**Table of net spin moment per atom, degree of spin polarisation near the Fermi level and density of states near the Fermi level: crystals of space group P4/mmm**

This table collects 8 crystals of space group P4/mmm. Their net spin moment per atom, degree of spin polarisation near the Fermi level and density of states near the Fermi level were calculated with VASP 6.6.1 at the LDA level. We started from structures that had been relaxed with r2SCAN. The mean atomic mass is not a calculated result. It follows directly from the formula.

```
crystal     net moment per atom (μB)  mean atomic mass (u)  degree of spin polarisation (%)  DOS within 0.2 eV of the Fermi level (states/eV per atom)
Ba2NbRuO6                      0.071                    56                             4.71                                                        0.4
Mn2AlCo4Ge                     1.125                    56                            93.62                                                        0.4
SrYFe2O5                       0.728                    41                            32.49                                                        0.5
MnPt                           2.151                   125                            28.34                                                        0.6
BaSrRu2O6                      0.294                    52                             9.74                                                        0.7
SrTiBi2O6                      0.193                    65                            82.09                                                        0.8
SrTiRu2O6                      0.093                    43                             5.50                                                        0.9
NbCo6Mo                        0.379                    68                            12.00                                                        1.2
```

Of all entries, Ba2NbRuO6 has the smallest net spin moment per atom and MnPt the largest, at 0.071 μB and 2.151 μB respectively. There is a general trend in the table for the net spin moment per atom to be larger where the degree of spin polarisation near the Fermi level is higher. An example that goes the other way: the degree of spin polarisation near the Fermi level of SrTiBi2O6 (82.09 %) is higher than that of MnPt (28.34 %), and still SrTiBi2O6 has a smaller net spin moment per atom, 0.193 μB compared with 2.151 μB. Averaged over the 5 crystals that contain oxygen, the net spin moment per atom is 0.276 μB. For the remaining crystals it is 1.218 μB.